The table lists 7 tin-doped crystals with their distance to the site's neighbours, change in volume per atom and substitution energy. I calculated all values with PBE in VASP.

| crystal | crystal structure | defect | mean distance to neighbours (Å) | change in volume (%) | substitution energy (eV) |
|---|---|---|---|---|---|
| Al2GaSb3 | P3m1 | Sn-doped, cell of 24 atoms | 2.881 | 2.83 | 0.829 |
| Al2GaP3 | P3m1 | Sn-doped, cell of 24 atoms | 2.559 | 2.13 | 2.092 |
| Si4GeC3 | P-43m | Sn-doped, cell of 32 atoms | 2.275 | 2.59 | 1.590 |
| Sc2InN3 | P-3m1 | Sn-doped, cell of 36 atoms | 2.248 | -0.24 | 0.298 |
| LiBiF6 | R-3 | Sn-doped, cell of 32 atoms | 2.003 | 0.90 | -0.105 |
| Zr2Ge2PCl | P4mm | Sn-doped, cell of 24 atoms | 2.825 | 1.90 | 0.855 |
| RuBiO3 | R3c | Sn-doped, cell of 30 atoms | 2.325 | -1.21 | -0.282 |

For substitution energy, the range runs from -0.282 eV for Sn-doped RuBiO3 up to 2.092 eV for Sn-doped Al2GaP3. The change in volume per atom and the substitution energy tend to rise together in this table. Compare Sn-doped Al2GaSb3 with Sn-doped Al2GaP3: Sn-doped Al2GaSb3 has the larger change in volume per atom (2.83 % versus 2.13 %), but a substitution energy (0.829 eV) that is lower than that of Sn-doped Al2GaP3 (2.092 eV). All defects are neutral. Their energies refer to atoms exchanged with the pure elements.